### Crystals of two elements: volume per atom and elastic constant C12

We calculated the volume per atom and elastic constant C12 of 9 crystals of two elements. The method was MACE-MPA-0+D3(BJ), and the runs were done in MACE 0.3.16. Keep in mind that the mean atomic mass is not computed. It is fixed by the formula.

| crystal | structure | volume per atom (Å³) | C12 (GPa) | mean atomic mass (u) |
|---|---|---|---|---|
| CO2 | Fd-3m | 10.3 | 232 | 14.67 |
| ZrO2 | P4_2/nmc | 11.5 | 230 | 41.07 |
| SiO2 | Fd-3m | 17.2 | 128 | 20.03 |
| CdO | zinc blende | 16.7 | 91 | 64.20 |
| AlP | zinc blende | 20.1 | 85 | 28.98 |
| GaP | zinc blende | 20.2 | 65 | 50.35 |
| InP | zinc blende | 26.0 | 61 | 72.90 |
| SI2 | rutile | 36.9 | 14 | 95.29 |
| SiS2 | P4_2/nmc | 20.4 | 8 | 30.74 |

Now compare the volume per atom with the elastic constant C12. Crystals whose volume per atom is larger mostly have a lower elastic constant C12. This is a tendency, not a strict rule. Not every pair follows this. For SiO2, the volume per atom is 17.2 Å³, above the 16.7 Å³ of CdO. But the elastic constant C12 of SiO2 is 128 GPa, which is higher than the 91 GPa of CdO.